Computed values for crystals of space group Imm2 that contain tungsten: mean nearest-neighbour distance and formation energy

The mean nearest-neighbour distance and formation energy of 9 crystals of space group Imm2 that contain tungsten are shown below. They were computed with the unnamed code at the HSE06 level. The mean atomic mass was not computed in the calculations. It is derived from the formula.

\begin{tabular}{lrrr}
\hline
crystal & mean nearest-neighbour distance (Å) & formation energy (eV/atom) & mean atomic mass (u) \\
\hline
Pd3Rh5W & 2.6511 & -0.124 & 113 \\
W4SiGe7 & 2.6401 & 0.011 & 106 \\
W4Si3Ge5 & 2.6191 & -0.083 & 99 \\
VIr4W3 & 2.6090 & -0.296 & 171 \\
W4Si7Ge & 2.5786 & -0.308 & 84 \\
V3Ir4W & 2.4909 & -0.584 & 138 \\
HfTaWC3 & 2.2142 & -0.537 & 97 \\
Al2W2S7O & 2.1343 & -0.779 & 55 \\
Al2W2S5O3 & 2.0262 & -1.212 & 52 \\
\hline
\end{tabular}

Most crystals with a larger mean nearest-neighbour distance also show a higher formation energy. Pd3Rh5W goes against this tendency when set beside W4SiGe7. Its mean nearest-neighbour distance is larger (2.6511 Å against 2.6401 Å). Its formation energy is lower (−0.124 eV/atom against 0.011 eV/atom). The mean nearest-neighbour distance of Pd3Rh5W is 2.6511 Å. This is the largest value in the table. The mean nearest-neighbour distance of Al2W2S5O3 is the smallest, at 2.0262 Å.